For 11 crystals of three elements, the table gives volume per atom, density and formation energy as calculated with RPBE in VASP.

| crystal | structure | volume per atom (Å³) | density (g/cm³) | formation energy (eV/atom) |
|---|---|---|---|---|
| Zn3Sb2P4 | P-43m | 25.0 | 4.2 | 0.161 |
| ZrTiSi2 | Pmmn | 17.0 | 4.8 | -0.533 |
| TaCrN2 | Pmm2 | 9.8 | 11.0 | -0.562 |
| TaVC2 | P-6m2 | 10.3 | 10.3 | -0.407 |
| MoTeO6 | P4cc | 13.9 | 4.8 | -1.175 |
| TaNbN2 | Pc | 11.1 | 11.3 | -0.960 |
| YSc5N6 | P2/m | 12.3 | 4.5 | -1.673 |
| ZrTi3Si4 | Pm | 16.0 | 4.5 | -0.763 |
| WSnO5 | Pmc2_1 | 13.9 | 6.5 | -1.608 |
| TaNb3N4 | C2 | 11.1 | 9.7 | -0.967 |
| TaMoN2 | P-6m2 | 10.6 | 11.9 | -0.375 |

As a rule, a higher density goes with a smaller volume per atom in this table. Compare ZrTiSi2 with YSc5N6: ZrTiSi2 has the higher density, 4.8 g/cm³ against 4.5 g/cm³, and still its volume per atom (17.0 Å³) is larger than that of YSc5N6 (12.3 Å³). Comparing mean atomic masses, 49 u for ZrTiSi2 and 33 u for YSc5N6, shows why ZrTiSi2 is the denser crystal despite its larger volume per atom. Density is mean atomic mass divided by volume per atom, and here the mass difference wins. At the top of the range, Zn3Sb2P4 reaches a volume per atom of 25.0 Å³. At the bottom stands TaCrN2 with 9.8 Å³.